Point defects in crystals that contain arsenic, calculated substitution energy and change in volume per atom

Calculations with HSE06 in the unnamed code were performed for 12 point defects in crystals that contain arsenic, and the resulting substitution energy and change in volume per atom are collected in the table below.

| crystal | crystal structure | defect | substitution energy (eV) | change in volume (%) |
|---|---|---|---|---|
| Al4Ga2Sb5As | P3m1 | Si-doped, cell of 48 atoms | 1.8 | -0.040 |
| ZrPdAs | P-62m | Nb-doped, cell of 27 atoms | 1.4 | -0.839 |
| Cu3AsSe4 | I-42m | Cl-doped, cell of 32 atoms | -0.3 | 0.326 |
| Ag3AsS4 | Pmn2_1 | Se-doped, cell of 32 atoms | 0.1 | 0.808 |
| ZrHfSbAs | P6_3mc | Ti-doped, cell of 32 atoms | 0.8 | -0.870 |
| InAs | rock salt | Se-doped, cell of 32 atoms | -1.3 | 0.365 |
| BaCu6As2 | P4/mmm | Ge-doped, cell of 36 atoms | 1.1 | 0.161 |
| In2CuAsSe2 | I-4m2 | Sb-doped, cell of 30 atoms | 1.8 | 1.527 |
| Y4ScAs5 | I4/m | Ti-doped, cell of 40 atoms | 1.7 | -1.076 |
| CdGeAs2 | I-42d | Ag-doped, cell of 40 atoms | 1.3 | -0.504 |
| Ca3As2P | P-62m | Sc-doped, cell of 36 atoms | 0.1 | -1.601 |
| ZnSnAs2 | I-42d | Pb-doped, cell of 32 atoms | 0.7 | 0.623 |

Of the crystals listed, Sb-doped In2CuAsSe2 has the largest change in volume per atom, at 1.527 %, and Sc-doped Ca3As2P the smallest, at -1.601 %. No consistent connection is found between the change in volume per atom and the substitution energy of the crystals listed.

For the defect energies, neutral defects were assumed, and atoms were taken as exchanged with the pure elements.